### Log entry: distance to the site's neighbours, substitution energy, change in volume per atom and density of states near the Fermi level of point defects in crystals that contain tungsten

The numbers in this table are calculated, not measured: distance to the site's neighbours, substitution energy, change in volume per atom and density of states near the Fermi level for 17 point defects in crystals that contain tungsten, from PBEsol runs in VASP 6.6.1.

```json
[
  {"crystal": "Hf3Al2WC2", "crystal structure": "P3m1", "defect": "Si-doped, cell of 32 atoms", "mean distance to neighbours (Å)": 2.408, "substitution energy (eV)": 2.62, "change in volume (%)": 3.4, "DOS within 0.4 eV of the Fermi level (states/eV per atom)": 0.34},
  {"crystal": "TaNbW2C4", "crystal structure": "P3m1", "defect": "Bi-doped, cell of 32 atoms", "mean distance to neighbours (Å)": 2.411, "substitution energy (eV)": 7.70, "change in volume (%)": 3.1, "DOS within 0.4 eV of the Fermi level (states/eV per atom)": 0.36},
  {"crystal": "TaW2N3", "crystal structure": "R32", "defect": "Bi-doped, +2% biaxial strain in the (0001) plane, cell of 24 atoms", "mean distance to neighbours (Å)": 2.422, "substitution energy (eV)": 6.06, "change in volume (%)": 3.1, "DOS within 0.4 eV of the Fermi level (states/eV per atom)": 0.43},
  {"crystal": "WN", "crystal structure": "WC type", "defect": "S-doped, cell of 36 atoms", "mean distance to neighbours (Å)": 2.324, "substitution energy (eV)": 2.03, "change in volume (%)": 2.4, "DOS within 0.4 eV of the Fermi level (states/eV per atom)": 0.51},
  {"crystal": "WC", "crystal structure": "WC type", "defect": "P-doped, cell of 36 atoms", "mean distance to neighbours (Å)": 2.304, "substitution energy (eV)": 0.92, "change in volume (%)": 2.2, "DOS within 0.4 eV of the Fermi level (states/eV per atom)": 0.14},
  {"crystal": "W7Mo", "crystal structure": "C2/m", "defect": "Zr-doped, cell of 24 atoms", "mean distance to neighbours (Å)": 2.776, "substitution energy (eV)": -0.06, "change in volume (%)": 1.1, "DOS within 0.4 eV of the Fermi level (states/eV per atom)": 0.47},
  {"crystal": "WMoSi4", "crystal structure": "P2_1/m", "defect": "As-doped, cell of 24 atoms", "mean distance to neighbours (Å)": 2.647, "substitution energy (eV)": 1.19, "change in volume (%)": 1.0, "DOS within 0.4 eV of the Fermi level (states/eV per atom)": 0.17},
  {"crystal": "WMoN2", "crystal structure": "Pmm2", "defect": "O-doped, cell of 32 atoms", "mean distance to neighbours (Å)": 2.265, "substitution energy (eV)": -0.05, "change in volume (%)": 0.6, "DOS within 0.4 eV of the Fermi level (states/eV per atom)": 0.53},
  {"crystal": "WSi2", "crystal structure": "I4/mmm", "defect": "Ta-doped, −0.5% biaxial strain in the (001) plane, cell of 27 atoms", "mean distance to neighbours (Å)": 2.619, "substitution energy (eV)": -0.16, "change in volume (%)": 0.5, "DOS within 0.4 eV of the Fermi level (states/eV per atom)": 0.17},
  {"crystal": "W4MoN5", "crystal structure": "P-6m2", "defect": "B-doped, cell of 40 atoms", "mean distance to neighbours (Å)": 2.192, "substitution energy (eV)": -1.10, "change in volume (%)": 0.4, "DOS within 0.4 eV of the Fermi level (states/eV per atom)": 0.49},
  {"crystal": "TaWO4", "crystal structure": "Cmmm", "defect": "N-doped, cell of 24 atoms", "mean distance to neighbours (Å)": 1.991, "substitution energy (eV)": 2.46, "change in volume (%)": 0.3, "DOS within 0.4 eV of the Fermi level (states/eV per atom)": 0.44},
  {"crystal": "GaW3", "crystal structure": "Pm-3n", "defect": "Al-doped, cell of 32 atoms", "mean distance to neighbours (Å)": 2.766, "substitution energy (eV)": -0.43, "change in volume (%)": 0.1, "DOS within 0.4 eV of the Fermi level (states/eV per atom)": 0.38},
  {"crystal": "NbWC", "crystal structure": "P3m1", "defect": "Mo-doped, cell of 27 atoms", "mean distance to neighbours (Å)": 2.115, "substitution energy (eV)": -0.12, "change in volume (%)": 0.0, "DOS within 0.4 eV of the Fermi level (states/eV per atom)": 0.38},
  {"crystal": "ZrWCO", "crystal structure": "R3m", "defect": "Nb-doped, cell of 28 atoms", "mean distance to neighbours (Å)": 2.198, "substitution energy (eV)": 0.97, "change in volume (%)": -0.7, "DOS within 0.4 eV of the Fermi level (states/eV per atom)": 0.33},
  {"crystal": "Al5CuWMo", "crystal structure": "P4/mmm", "defect": "Cr-doped, cell of 32 atoms", "mean distance to neighbours (Å)": 2.754, "substitution energy (eV)": 0.27, "change in volume (%)": -0.7, "DOS within 0.4 eV of the Fermi level (states/eV per atom)": 0.22},
  {"crystal": "WSiC2", "crystal structure": "P3m1", "defect": "Cr-doped, cell of 32 atoms", "mean distance to neighbours (Å)": 1.927, "substitution energy (eV)": -0.13, "change in volume (%)": -1.1, "DOS within 0.4 eV of the Fermi level (states/eV per atom)": 0.35},
  {"crystal": "HfWO4", "crystal structure": "Cmmm", "defect": "Si-doped, cell of 24 atoms", "mean distance to neighbours (Å)": 1.822, "substitution energy (eV)": -2.78, "change in volume (%)": -4.6, "DOS within 0.4 eV of the Fermi level (states/eV per atom)": 0.50}
]
```

The substitution energy of Bi-doped TaNbW2C4 is highest in the table at 7.70 eV, while that of Si-doped HfWO4 is lowest at −2.78 eV. Roughly speaking, substitution energy follows change in volume per atom: a larger change in volume per atom mostly goes with a higher substitution energy. Not every pair follows it. For Ta-doped WSi2 the change in volume per atom is 0.5 % and for Nb-doped ZrWCO it is −0.7 %, but the substitution energy of Ta-doped WSi2 (−0.16 eV) is lower than that of Nb-doped ZrWCO (0.97 eV). Mean substitution energy: 5.41 eV for the 3 crystals that contain tantalum, 0.23 eV for all others.

The defects are neutral, and their energies are for atoms exchanged with the pure elements.